This table holds calculated reflectance at 589 nm, density and extinction coefficient at 589 nm for 7 crystals that contain tellurium. The calculations used WC and were run in GPAW.

| crystal | structure | reflectance at 589 nm (%) | density (g/cm³) | extinction coefficient at 589 nm |
|---|---|---|---|---|
| Al2TeSeS | Cc | 24.5 | 3.691 | 0.000 |
| AlGaTeSeS | Cc | 27.9 | 4.192 | 0.141 |
| Ga2TeSeS | Cc | 30.8 | 4.678 | 0.256 |
| TeO2 | P4_12_12 | 21.4 | 6.134 | 0.000 |
| Ag4TeS5 | I4/m | 51.4 | 6.429 | 2.951 |
| Ag4TeSe2S3 | C2/m | 56.2 | 6.922 | 3.297 |
| Ag4TeSe5 | I4/m | 63.6 | 7.550 | 3.895 |

Crystals with a higher density mostly have a higher extinction coefficient at 589 nm as well. Against this trend, TeO2 has an extinction coefficient at 589 nm of 0.000, which is lower than the 0.141 of AlGaTeSeS, although its density of 6.134 g/cm³ is higher than the 4.192 g/cm³ of AlGaTeSeS. The mean density is 6.967 g/cm³ for the 3 crystals that contain silver and 4.674 g/cm³ for all other crystals in the table. In this set, Ag4TeSe5 has the highest density and Al2TeSeS the lowest density, with values of 7.550 g/cm³ and 3.691 g/cm³.